Mean nearest-neighbour distance, elastic constant C12 and elastic constant C33 of crystals of space group R3m

Calculations with PET-OMat-S in UPET provide the mean nearest-neighbour distance, elastic constant C12 and elastic constant C33 of 15 crystals of space group R3m, which are given in the table below.

```json
[
  {"crystal": "AgInTe2", "mean nearest-neighbour distance (Å)": 2.8053, "C12 (GPa)": 32.69, "C33 (GPa)": 50.1},
  {"crystal": "InAuTeSe", "mean nearest-neighbour distance (Å)": 2.7267, "C12 (GPa)": 48.42, "C33 (GPa)": 52.0},
  {"crystal": "BaZn2Ni", "mean nearest-neighbour distance (Å)": 2.6766, "C12 (GPa)": 44.77, "C33 (GPa)": 63.8},
  {"crystal": "SnSeS", "mean nearest-neighbour distance (Å)": 2.6544, "C12 (GPa)": 19.01, "C33 (GPa)": 77.2},
  {"crystal": "MgCd4SeS4", "mean nearest-neighbour distance (Å)": 2.5520, "C12 (GPa)": 42.27, "C33 (GPa)": 84.9},
  {"crystal": "AlCdSbSe", "mean nearest-neighbour distance (Å)": 2.5786, "C12 (GPa)": 30.81, "C33 (GPa)": 86.7},
  {"crystal": "In7As6P", "mean nearest-neighbour distance (Å)": 2.6575, "C12 (GPa)": 31.28, "C33 (GPa)": 97.4},
  {"crystal": "Al2In2SbAs3", "mean nearest-neighbour distance (Å)": 2.5716, "C12 (GPa)": 32.05, "C33 (GPa)": 101.6},
  {"crystal": "Al4SbAs2P", "mean nearest-neighbour distance (Å)": 2.4733, "C12 (GPa)": 37.03, "C33 (GPa)": 130.6},
  {"crystal": "Al3In2P5", "mean nearest-neighbour distance (Å)": 2.4128, "C12 (GPa)": 46.08, "C33 (GPa)": 144.4},
  {"crystal": "Mn2CoPdSb2", "mean nearest-neighbour distance (Å)": 2.5393, "C12 (GPa)": 82.34, "C33 (GPa)": 163.4},
  {"crystal": "Al4AsP2N", "mean nearest-neighbour distance (Å)": 2.2213, "C12 (GPa)": 66.22, "C33 (GPa)": 194.0},
  {"crystal": "CoNi3N", "mean nearest-neighbour distance (Å)": 1.7385, "C12 (GPa)": 196.52, "C33 (GPa)": 198.3},
  {"crystal": "Si9C", "mean nearest-neighbour distance (Å)": 2.2233, "C12 (GPa)": 52.22, "C33 (GPa)": 213.8},
  {"crystal": "Co2NiPd2", "mean nearest-neighbour distance (Å)": 2.5321, "C12 (GPa)": 136.15, "C33 (GPa)": 315.4}
]
```

- The mean nearest-neighbour distance ranges from 1.7385 Å for CoNi3N to 2.8053 Å for AgInTe2.
- As the elastic constant C33 increases, the mean nearest-neighbour distance mostly decreases.
- Not every pair follows this pattern. For Co2NiPd2 the elastic constant C33 is 315.4 GPa and for Al4AsP2N it is 194.0 GPa, so Co2NiPd2 has the higher elastic constant C33, yet the mean nearest-neighbour distance of Co2NiPd2, 2.5321 Å, is larger than the 2.2213 Å of Al4AsP2N.